# Table of elastic constant C12, elastic constant C11 and density for crystals that contain tin

The table below lists the elastic constant C12, elastic constant C11 and density of 6 crystals that contain tin, all calculated with PBEsol in GPAW 26.7.0.

| crystal | structure | C12 (GPa) | C11 (GPa) | density (g/cm³) |
|---|---|---|---|---|
| CsRbSnBr6 | F-43m | 9.0 | 18 | 4.405 |
| Zn2Sn | antifluorite | 58.6 | 57 | 6.595 |
| GeSn | zinc blende | 38.3 | 83 | 5.572 |
| Mg4GeSn | P4/mmm | 27.6 | 88 | 3.405 |
| Si7Ge8Sn | P-4m2 | 25.6 | 156 | 4.186 |
| ZrNiSn | half-Heusler | 73.3 | 260 | 8.003 |

The density is highest for ZrNiSn (8.003 g/cm³) and lowest for Mg4GeSn (3.405 g/cm³). Crystals with a higher elastic constant C12 mostly show a higher density too, although not every pair need follow this. One exception is given by Mg4GeSn and CsRbSnBr6: the elastic constant C12 is higher for Mg4GeSn (27.6 GPa) than for CsRbSnBr6 (9.0 GPa), while the density is lower for Mg4GeSn (3.405 g/cm³) than for CsRbSnBr6 (4.405 g/cm³). Splitting the table, we find a mean density of 4.388 g/cm³ for the 3 crystals that contain germanium and of 6.334 g/cm³ for all others.